Calculated band gap and mean nearest-neighbour distance for single layers

This table holds calculated band gap and mean nearest-neighbour distance for 15 single layers. The method was PBE, and the program was GPAW.

```
crystal	band gap (eV)	mean nearest-neighbour distance (Å)
Pt2SnPbSe5S3	0.609	2.5231
Ta2Te2C	0.000	2.4926
Ga3SeS2	2.124	2.3931
Mo4Te4SeS3	1.100	2.5381
VPt2S6	0.000	2.3982
Mg2SnSe6O	1.575	2.3996
Ga3In3Te2Se4	1.371	2.5885
FeSe	0.000	2.3112
Ti2TeSeS2	0.000	2.5011
Mg4I5Br3	3.743	2.8099
ReWTeSe3	0.000	2.5577
Pd2TeSe3	1.181	2.4767
GaAuTeSe	0.000	2.5676
VWSe2S2	0.000	2.4207
InBiTe2Se	0.755	2.9795
```

In these data, mean nearest-neighbour distance does not follow band gap in any clear way.